Computed minimum direct gap, effective hole mass and volume per atom of selected crystals of four elements

The table lists the minimum direct gap, effective hole mass and volume per atom of 9 crystals of four elements, calculated with PBE in VASP 6.6.1.

| crystal | minimum direct gap (eV) | hole mass (mₑ) | volume per atom (Å³) |
|---|---|---|---|
| Mg2ZnCdO4 (P4mm) | 1.73 | 0.7 | 11.034 |
| AlGa3InN5 (R3m) | 0.79 | 0.5 | 12.358 |
| BaHfAl2O6 (Imm2) | 3.90 | 1.2 | 11.263 |
| MgTi2PbO6 (I4mm) | 2.65 | 0.8 | 13.741 |
| TaAlSi2O8 (I-4m2) | 4.24 | 2.0 | 9.967 |
| Li6Se2ICl (P4/mmm) | 3.53 | 0.9 | 22.963 |
| Al3Ga2Sb3As2 (Cm) | 0.36 | 0.3 | 27.439 |
| AlB2PN2 (I-4m2) | 1.25 | 0.4 | 9.465 |
| Ga2InAsP2 (I-4m2) | 0.52 | 0.1 | 23.616 |

The minimum direct gap ranges from 0.36 eV for Al3Ga2Sb3As2 to 4.24 eV for TaAlSi2O8. Across the table, effective hole mass and minimum direct gap tend to increase together: crystals with a larger effective hole mass mostly have a larger minimum direct gap.

The tendency does not hold for AlGa3InN5 relative to AlB2PN2: with 0.5 mₑ against 0.4 mₑ, AlGa3InN5 has the larger effective hole mass, but its minimum direct gap of 0.79 eV is smaller than that of AlB2PN2, 1.25 eV. The 3 crystals that contain gallium have a mean minimum direct gap of 0.56 eV, the others one of 2.88 eV.

Calculated volumes at the PBE level are usually slightly larger than measured, and the densities are accordingly slightly too low.